Overview of the density and band gap of crystals that contain nitrogen

I computed the density and band gap of 9 crystals that contain nitrogen at the LDA level with the unnamed plane-wave code, and the table below summarizes the values. I derived the mean atomic mass from the chemical formula, not from the calculations.

\begin{tabular}{lrrrr}
\hline
crystal & structure & mean atomic mass (u) & density (g/cm³) & band gap (eV) \\
\hline
Hf2N & rutile & 123.66 & 13.96 & 0.0 \\
HfN & rock salt & 96.25 & 14.33 & 0.0 \\
GdN & WC type & 85.63 & 9.69 & 0.2 \\
ZrN & rock salt & 52.62 & 7.54 & 0.0 \\
ScGa7N8 & Fmm2 & 40.32 & 6.07 & 1.5 \\
GaAlN2 & P-4m2 & 31.18 & 4.87 & 3.1 \\
ZrAl3N4 & P4/mmm & 28.52 & 5.08 & 0.0 \\
Si3N4 & Fd-3m & 20.04 & 4.10 & 3.4 \\
BN & wurtzite & 12.41 & 3.58 & 4.9 \\
\hline
\end{tabular}

Crystals with a higher density tend to have a higher mean atomic mass as well, although the trend is not without exceptions. This does not hold for HfN and Hf2N. Although the density of HfN is higher (14.33 g/cm³ compared with 13.96 g/cm³), its mean atomic mass of 96.25 u is lower than the 123.66 u of Hf2N. The density of a crystal is its mean atomic mass divided by its volume per atom. For masses in u and volumes in Å³, the factor 1.6605 converts the quotient to g/cm³. HfN has the highest density in the table, at 14.33 g/cm³, while the lowest density, 3.58 g/cm³, belongs to BN.

The calculations used LDA, which usually gives slightly smaller volumes than measurement and hence slightly higher densities.